The maximum atomic spin moment, density of states near the Fermi level and degree of spin polarisation near the Fermi level of crystals of space group P6_3/mmc as calculated

Using VASP with r2SCAN, the maximum atomic spin moment, density of states near the Fermi level and degree of spin polarisation near the Fermi level were calculated for 9 crystals of space group P6_3/mmc, and the table below presents them side by side. Before these calculations, the crystal structures had been relaxed with a different method, namely PBE. The mean atomic mass requires no calculation of the crystal at all, since it follows from the formula.

<table>
<tr><th>crystal</th><th>mean atomic mass (u)</th><th>max. spin moment of an atom (μB)</th><th>DOS within 0.2 eV of the Fermi level (states/eV per atom)</th><th>degree of spin polarisation (%)</th></tr>
<tr><td>MnGaPt</td><td>106.6</td><td>4.004</td><td>0.304</td><td>0.3</td></tr>
<tr><td>MnInPt</td><td>121.6</td><td>4.122</td><td>0.320</td><td>7.4</td></tr>
<tr><td>MnPtGe</td><td>107.5</td><td>4.003</td><td>0.437</td><td>16.2</td></tr>
<tr><td>MnNiGe</td><td>62.1</td><td>3.606</td><td>0.562</td><td>45.7</td></tr>
<tr><td>Co</td><td>58.9</td><td>1.866</td><td>0.701</td><td>63.3</td></tr>
<tr><td>VHI</td><td>59.6</td><td>2.611</td><td>0.802</td><td>100.0</td></tr>
<tr><td>TiHI</td><td>58.6</td><td>1.598</td><td>0.934</td><td>100.0</td></tr>
<tr><td>InCoNi</td><td>77.5</td><td>1.532</td><td>1.068</td><td>60.9</td></tr>
<tr><td>FeHI</td><td>61.3</td><td>3.154</td><td>1.173</td><td>75.2</td></tr>
</table>

Of all the crystals in the table, MnInPt has the largest maximum atomic spin moment, at 4.122 μB, whereas InCoNi has the smallest maximum atomic spin moment, at 1.532 μB. As a tendency, the crystals whose density of states near the Fermi level is higher show a smaller maximum atomic spin moment, even if a few do not fit. FeHI and Co run against this tendency. FeHI has the higher density of states near the Fermi level (1.173 states/eV per atom against 0.701 states/eV per atom), while its maximum atomic spin moment of 3.154 μB is larger than the 1.866 μB of Co. Grouping the table in two, the 4 crystals that contain manganese reach a mean maximum atomic spin moment of 3.934 μB, and the other crystals one of 2.152 μB.